## Results for crystals that contain aluminium: volume per atom and minimum direct gap

Below are calculated values for 14 crystals that contain aluminium. The table gives the volume per atom and minimum direct gap, computed with PBE+rVV10L in VASP.

| crystal | volume per atom (Å³) | minimum direct gap (eV) |
|---|---|---|
| AlBAsN (R3m) | 12.6 | 0.547 |
| GaAlP2 (R3m) | 20.7 | 1.765 |
| Al2Ga3As5 (R3m) | 23.4 | 0.628 |
| AlGa2N3 (P-3m1) | 9.2 | 2.442 |
| LiLu4AlS8 (F-43m) | 22.5 | 1.256 |
| AlBN2 (P-6m2) | 12.8 | 2.438 |
| AlN (rock salt) | 8.4 | 5.443 |
| La2LuAlO6 (R3) | 14.0 | 4.228 |
| Sc2AlN3 (P-3m1) | 10.4 | 1.822 |
| AlBN2 (P3m1) | 8.3 | 4.905 |
| AlAs (zinc blende) | 23.3 | 1.795 |
| YAlInN3 (P3m1) | 12.0 | 1.899 |
| GaAlN2 (P3m1) | 11.1 | 2.700 |
| ScAlGa2N4 (P-42m) | 12.1 | 2.738 |

In general, a larger minimum direct gap goes with a smaller volume per atom. Compare La2LuAlO6 with Sc2AlN3. The minimum direct gap is 4.228 eV for La2LuAlO6 and 1.822 eV for Sc2AlN3. The volume per atom is 14.0 Å³ for La2LuAlO6 and 10.4 Å³ for Sc2AlN3, so it is larger for the crystal with the larger minimum direct gap. A similar minimum direct gap does not mean a similar volume per atom. Sc2AlN3 has 1.822 eV and AlAs has 1.795 eV, but their volumes per atom are 10.4 Å³ and 23.3 Å³.